### The mean nearest-neighbour distance and surface energy of films that contain titanium

Using UPET, the mean nearest-neighbour distance and surface energy of 7 films that contain titanium were calculated with PET-OMAD-S. The results are set out in the table below.

```
crystal         crystal structure    film  mean nearest-neighbour distance (Å)  surface energy (J/m²)
Ti3Nb2N5(110)              I4/mmm   6.4 Å                                2.070                   1.19
Ti2SiGe3(100)                  C2   4.3 Å                                2.574                   1.35
ZrTiC2(110)                P4/mmm  15.9 Å                                2.199                   1.68
Ti2Si3Ge(010)                P2/c   8.3 Å                                2.528                   1.73
Ti3Au(111)             Cu3Au type   9.3 Å                                2.810                   1.88
HfTiC2(010)                  Pmmn   4.5 Å                                2.122                   1.89
TiNbAlC(11-20)              P-6m2   6.1 Å                                2.201                   2.63
```

Of all the crystals listed, Ti3Au(111) has the largest mean nearest-neighbour distance (2.810 Å) and Ti3Nb2N5(110) the smallest (2.070 Å). There is no obvious connection here between surface energy and mean nearest-neighbour distance. The surface energy of Ti3Au(111) (1.88 J/m²) is close to that of HfTiC2(010) (1.89 J/m²). Their mean nearest-neighbour distance, however, differs clearly: 2.810 Å against 2.122 Å.